The 8 point defects in crystals that contain germanium in the table below were calculated with Tersoff in LAMMPS, and for each we give the outward shift of the neighbours and maximum shift of a host atom.

```
crystal	crystal structure	defect	mean outward shift of neighbours (Å)	max. shift of a host atom (Å)
Si7Ge	Pm	Si vacancy (site 5 of 7), cell of 31 atoms	-0.30	0.894
Si4Ge3	Cm	Si-on-Ge antisite (site 1 of 6), cell of 28 atoms	-0.03	0.035
Si3Ge	Cm	Si vacancy (site 4 of 9), cell of 23 atoms	0.12	0.215
SiGe2	P3m1	Si vacancy (site 1 of 2), cell of 23 atoms	0.13	0.132
Si3Ge2	R3m	Ge vacancy (site 1 of 4), cell of 39 atoms	0.14	0.183
Ge	P6_3/mmc	Ge vacancy, +1.2% biaxial strain in the (0001) plane, cell of 35 atoms	0.15	0.150
SiGe	zinc blende	Ge vacancy, cell of 53 atoms	0.16	0.165
Si2Ge	Cm	Ge vacancy (site 1 of 4), cell of 35 atoms	0.17	0.223
```

We find no clear relation between the maximum shift of a host atom and the outward shift of the neighbours in this table. At the top end of the outward shift of the neighbours values sits the Ge vacancy in Si2Ge with 0.17 Å. At the bottom end is the Si vacancy in Si7Ge with -0.30 Å.